### Table of maximum zone-centre phonon frequency without LO shift, band gap and minimum optical phonon frequency for crystals that contain sulfur

For 6 crystals that contain sulfur, the maximum zone-centre phonon frequency without LO shift, band gap and minimum optical phonon frequency given below were calculated with PBEsol using GPAW 26.7.0.

```
crystal	structure	max. phonon at Γ, no LO shift (cm⁻¹)	band gap (eV)	min. optical phonon at Γ (cm⁻¹)
Pb2TeS	P4/mmm	93.9	0.0	-71
Sn2TeS	P4/mmm	110.3	0.0	-98
Hg2SeS	R3m	244.8	0.0	22
Zn4Se3S	P-43m	289.2	1.4	70
Li6SeS2	I4/mmm	479.6	3.0	117
ZnGeCS	Pmm2	719.8	0.2	130
```

- The 3 crystals that contain selenium have a mean band gap of 1.5 eV, the others one of 0.1 eV.
- In most cases the maximum zone-centre phonon frequency without LO shift is higher where the band gap is larger.
- The tendency does not hold for Zn4Se3S and ZnGeCS: the band gap of Zn4Se3S is larger (1.4 eV against 0.2 eV), while its maximum zone-centre phonon frequency without LO shift is lower (289.2 cm⁻¹ against 719.8 cm⁻¹).

By convention, the table gives imaginary phonon frequencies as negative numbers, and a structure showing one is unstable in this form.